Each row holds one of 12 crystals of space group P-6m2. The columns give density and Young's modulus. The values come from calculations with MEAM in LAMMPS 22 Jul 2025.

| crystal | density (g/cm³) | Young's modulus (GPa) |
|---|---|---|
| FeCo9 | 8.8 | 217 |
| Co5Cu | 8.8 | 211 |
| Co5Pd3 | 10.1 | 200 |
| CrNi3 | 8.4 | 194 |
| Fe2CoNi | 8.3 | 188 |
| MnCo3 | 8.5 | 187 |
| CoCu | 8.9 | 174 |
| Ti7V | 4.7 | 113 |
| Al3Co | 3.9 | 100 |
| MgAl7 | 2.5 | 74 |
| YMg | 3.3 | 53 |
| LiMg2 | 1.4 | 25 |

The Young's modulus and the density tend to rise together in this table. The tendency fails for CrNi3 and CoCu. The Young's modulus is 194 GPa for CrNi3 and 174 GPa for CoCu. The density is 8.4 g/cm³ for CrNi3 and 8.9 g/cm³ for CoCu, so that of CrNi3 is lower.